Table of elastic constant C44, elastic constant C13, elastic constant C33 and shear modulus for crystals that contain niobium

Here are 12 crystals that contain niobium with their elastic constant C44, elastic constant C13, elastic constant C33 and shear modulus. Every value comes from a PET-OMat-S calculation run in UPET.

| crystal | C44 (GPa) | C13 (GPa) | C33 (GPa) | shear modulus (GPa) |
|---|---|---|---|---|
| NaNbO3 (R3c) | 32.7 | 56 | 171 | 43.8 |
| Nb3ZnNi (I4mm) | 41.4 | 124 | 230 | 44.8 |
| NbAl10Co (R-3) | 60.2 | 71 | 200 | 54.4 |
| Nb3P (I-42m) | 65.8 | 143 | 312 | 68.3 |
| Ti3Nb2MoN6 (P4/mmm) | 19.2 | 140 | 533 | 71.1 |
| Sr2ZrNbO6 (P4/mmm) | 55.5 | 80 | 322 | 75.3 |
| Nb2Fe8WMo (P3m1) | 79.3 | 97 | 282 | 87.2 |
| HfNb2O6 (P4_2/mnm) | 75.3 | 138 | 346 | 96.0 |
| TaNbW2CN3 (P4mm) | 38.8 | 182 | 495 | 103.2 |
| Zr2HfTaNb2N6 (P3m1) | 167.1 | 223 | 350 | 105.3 |
| NbSi2 (P6_422) | 117.0 | 93 | 388 | 122.8 |
| HfNbC2 (P4/mmm) | 154.3 | 112 | 555 | 178.0 |

No crystal in the table exceeds the elastic constant C33 of HfNbC2, at 555 GPa, and none falls below that of NaNbO3, at 171 GPa. Here elastic constant C33 and shear modulus go hand in hand. Where the elastic constant C33 is higher, the shear modulus is usually higher too. Compare Ti3Nb2MoN6 with HfNb2O6. Ti3Nb2MoN6 has a higher elastic constant C33, 533 GPa against 346 GPa, and still its shear modulus, at 71.1 GPa, is lower than that of HfNb2O6, at 96.0 GPa. The 3 crystals that contain nitrogen have a mean elastic constant C33 of 459 GPa, compared with 312 GPa for the rest.